Crystals that contain sulfur compared by volume per atom and formation energy

The table below gathers 15 crystals that contain sulfur and gives their volume per atom and formation energy, all calculated with PET-OMAD-S+D3(BJ) in UPET.

```
crystal              volume per atom (Å³)  formation energy (eV/atom)
Sr4Se3S (Pm-3m)                      27.8                     -2.1850
Zn3CdSe3S (R3m)                      22.2                     -0.6180
Zn2CdSeS2 (I-4m2)                    21.4                     -0.7031
Bi2Sb2Te2Se3S (R3m)                  26.8                     -0.2498
Cs2HfS3 (P2_1/m)                     27.0                     -1.6395
W4SeS7 (Pm)                          16.8                     -0.9668
BeS (NiAs type)                      11.7                     -0.7800
W3MoSe2S6 (Cm)                       17.0                     -0.9329
WSeS (C2/m)                          17.8                     -0.7994
MgBeHgS3 (P3m1)                      19.8                     -0.8570
Zn2In2S5 (R3m)                       20.9                     -0.7021
Mg3CdSe3S (R3m)                      24.9                     -1.0668
ZnGa2S4 (I-42m)                      19.4                     -0.8396
NaVSeS (P-6m2)                       16.4                     -1.0865
Sr4SeS3 (Pm-3m)                      26.4                     -2.3065
```

The volume per atom spans a range from 11.7 Å³ for BeS up to 27.8 Å³ for Sr4Se3S. Comparing the formation energy with the volume per atom reveals no obvious pattern among these crystals. Among the 3 entries that contain tungsten, the mean volume per atom is 17.2 Å³, while for the others it is 22.1 Å³. Close as Mg3CdSe3S and NaVSeS are in formation energy (-1.0668 eV/atom and -1.0865 eV/atom), they stand well apart in volume per atom: 24.9 Å³ for Mg3CdSe3S, 16.4 Å³ for NaVSeS.